### Band gap, volume per atom and effective electron mass across crystals that contain beryllium, calculated values

For 15 crystals that contain beryllium I calculated the band gap, volume per atom and effective electron mass with PBEsol in VASP. The results are in the table that follows.

| crystal | band gap (eV) | volume per atom (Å³) | electron mass (mₑ) |
|---|---|---|---|
| Mg3Be3Cd2S8 (Cmm2) | 2.79 | 19.5 | 0.3 |
| Be3PbO4 (P-62c) | 3.31 | 10.3 | 1.6 |
| Mg2BeCd2HgTe6 (Pm) | 1.08 | 31.7 | 0.1 |
| BeAg2SiS4 (P1) | 1.62 | 18.6 | 0.3 |
| BeAg2SnSe4 (I-4) | 0.36 | 23.8 | 0.1 |
| Mg3Zn2BeCd2S8 (Cmm2) | 2.33 | 21.0 | 0.2 |
| LiBeAgS2 (I-4m2) | 1.53 | 14.9 | 0.2 |
| BeF2 (P6_222) | 8.12 | 12.3 | 0.7 |
| Be3B2O6 (P4_2/mnm) | 7.41 | 6.9 | 0.9 |
| BeGeAsP (I2_12_12_1) | 0.59 | 18.4 | 0.3 |
| ZnBeS2 (P-6m2) | 2.05 | 17.5 | 0.3 |
| Mg2ZnBe2O5 (Imm2) | 3.00 | 9.6 | 0.4 |
| Na2BeSnS4 (I-4) | 2.31 | 22.1 | 0.3 |
| BePb4SeS4 (Cm) | 0.67 | 25.1 | 0.3 |
| KBeSb (P6_3mc) | 0.56 | 30.1 | 0.2 |

Mg2BeCd2HgTe6 has the largest volume per atom in the table, at 31.7 Å³, and Be3B2O6 the smallest volume per atom, at 6.9 Å³. Sorting the table by volume per atom puts most crystals in roughly the reverse order by effective electron mass, so a larger volume per atom usually means a smaller effective electron mass. One exception is Na2BeSnS4: its volume per atom is larger than that of LiBeAgS2 (22.1 Å³ against 14.9 Å³), yet its effective electron mass is larger (0.3 mₑ against 0.2 mₑ).

Calculations of this kind cannot tell me whether every crystal here can be made, and some are known only on paper.